# Crystals of space group I-4m2 that contain selenium, lattice parameter a, Debye temperature and formation energy

I ran PBEsol calculations in VASP 6.6.1 on 18 crystals of space group I-4m2 that contain selenium to get their lattice parameter a, Debye temperature and formation energy. The table gives the results.

```
crystal	a (Å)	elastic Debye temperature (K)	formation energy (eV/atom)
Hg3Te2Se	4.54	138.29	-0.1541
Hg3Se2S	4.29	150.83	-0.1867
Cd2HgTe2Se	4.52	156.07	-0.3438
MgHg4Se5	4.34	154.98	-0.3954
Cd2HgSe2S	4.26	174.84	-0.4495
Cd4HgSe5	4.32	173.20	-0.4850
Cd5TeSe2S2	4.31	187.61	-0.5316
Cd3Se2S	4.25	192.40	-0.5746
Zn4CdSe3S2	3.96	272.79	-0.6812
Zn2BeSe3	3.86	314.48	-0.6866
Zn3Se2S	3.92	293.87	-0.7073
Be4CdSe3S2	3.63	398.05	-0.7975
Mg3Te2Se	4.45	197.45	-0.9386
Mg2Zn3SeS4	3.89	306.91	-0.9957
Mg3Be2Se4S	3.86	306.54	-1.0176
Mg3TeSe2	4.33	216.53	-1.0693
Mg4CdSe3S2	4.15	249.47	-1.1533
MgScSe2I	4.26	191.44	-1.2250
```

There is a tendency for the lattice parameter a to be smaller in crystals whose Debye temperature is higher, but it does not hold for every pair. An exception I find is Mg3Te2Se, whose Debye temperature (197.45 K) is higher than that of Hg3Se2S (150.83 K) while its lattice parameter a (4.45 Å) is larger than that of Hg3Se2S (4.29 Å).